Crystals of space group I4/mmm that contain silicon: band gap, minimum optical phonon frequency, lattice parameter a and maximum zone-centre phonon frequency without LO shift

The table lists the band gap, minimum optical phonon frequency, lattice parameter a and maximum zone-centre phonon frequency without LO shift of 7 crystals of space group I4/mmm that contain silicon. All values were calculated with HSE06 in the unnamed plane-wave code.

```
crystal   band gap (eV)  min. optical phonon at Γ (cm⁻¹)   a (Å)  max. phonon at Γ, no LO shift (cm⁻¹)
Ca2SiO4            6.15                            197.9  3.5669                                   741
Sr2SiO4            5.86                            146.5  3.6985                                   627
Cd2SiO4            2.39                             98.0  3.5235                                   788
SiPb2O4            2.11                           −102.4  3.6835                                   718
VCo2Si2            0.00                            128.2  3.5305                                   587
WSi2               0.00                            263.8  3.2064                                   451
TiCo2Si2           0.00                            171.5  3.6164                                   566
```

Split the table by whether the crystals contain oxygen. The 4 that do have a mean band gap of 4.13 eV. The others have 0.00 eV. In most cases, where the band gap is larger, the maximum zone-centre phonon frequency without LO shift is higher. Not all pairs follow the trend. Ca2SiO4 has a larger band gap than Cd2SiO4 (6.15 eV vs. 2.39 eV). Its maximum zone-centre phonon frequency without LO shift is lower, though: 741 cm⁻¹ vs. 788 cm⁻¹.

A negative frequency in this table stands for an imaginary frequency. An imaginary frequency means that the structure is not stable in this form.